The table below holds calculated values of density of states near the Fermi level and lattice parameter c for 9 crystals of space group I422. All of them come from PBE runs in SIESTA 5.4.2.

```
crystal   DOS within 0.2 eV of the Fermi level (states/eV per atom)   c (Å)
Al4CuRh                                                       0.396  5.0352
In4CuPd                                                       0.416  5.4724
In4CuAu                                                       0.403  5.4816
In4CuAg                                                       0.417  5.5008
YAl3Te4                                                       0.554  6.8563
LaGa3Te4                                                      0.332  7.1019
YGa3Te4                                                       0.333  7.1262
LuGa3Te4                                                      0.343  7.1585
YIn3Te4                                                       0.439  7.7108
```

YIn3Te4 has the largest lattice parameter c in the table, 7.7108 Å, and Al4CuRh the smallest, 5.0352 Å. Sorting by the density of states near the Fermi level leaves the lattice parameter c without any clear pattern. The series YAl3Te4 6.8563 Å, YGa3Te4 7.1262 Å, YIn3Te4 7.7108 Å replaces one element by the next heavier member of its group, and the lattice parameter c increases each time. Averaged over the 5 crystals that contain tellurium, the lattice parameter c is 7.1907 Å. The remaining crystals average 5.3725 Å.